### Crystals that contain magnesium, mean nearest-neighbour distance, formation energy and density

This entry collects 14 crystals that contain magnesium. For each one I list the mean nearest-neighbour distance, formation energy and density, calculated in UPET 0.3.1 at the PET-OMat-S level.

| crystal | structure | mean nearest-neighbour distance (Å) | formation energy (eV/atom) | density (g/cm³) |
|---|---|---|---|---|
| MgHf4ZnI2N6 | I4/mmm | 2.297 | −1.1636 | 8.93 |
| MgHf | WC type | 3.041 | 0.1702 | 7.64 |
| Mg2PtSn | P6_3/mmc | 2.724 | −0.5536 | 7.56 |
| MgCd3 | P6_3/mmc | 3.098 | −0.0700 | 6.81 |
| Mg3Be2CdTe6 | Cm | 2.612 | −0.5929 | 4.40 |
| Mg3Pb2SeS4 | Imm2 | 2.605 | −0.9521 | 4.05 |
| MgMnAs2 | R3m | 2.432 | −0.0300 | 3.96 |
| Li2Y2MgSn | P-6m2 | 2.963 | −0.2752 | 3.80 |
| MgTe | zinc blende | 2.820 | −0.8807 | 3.65 |
| Mg2Cu | P6_222 | 2.691 | −0.1145 | 3.45 |
| Mg10CdPb | P-62m | 3.168 | −0.0287 | 3.36 |
| Mg6TeSeS4 | P3m1 | 2.502 | −1.2684 | 2.62 |
| CaMg2P2 | P-3m1 | 2.664 | −0.9725 | 2.30 |
| MgCN2 | I-42d | 1.439 | −0.6439 | 1.87 |

Sorting by the formation energy does not bring the density into any recognisable order. I get the lowest density for MgCN2 (1.87 g/cm³) and the highest density for MgHf4ZnI2N6 (8.93 g/cm³).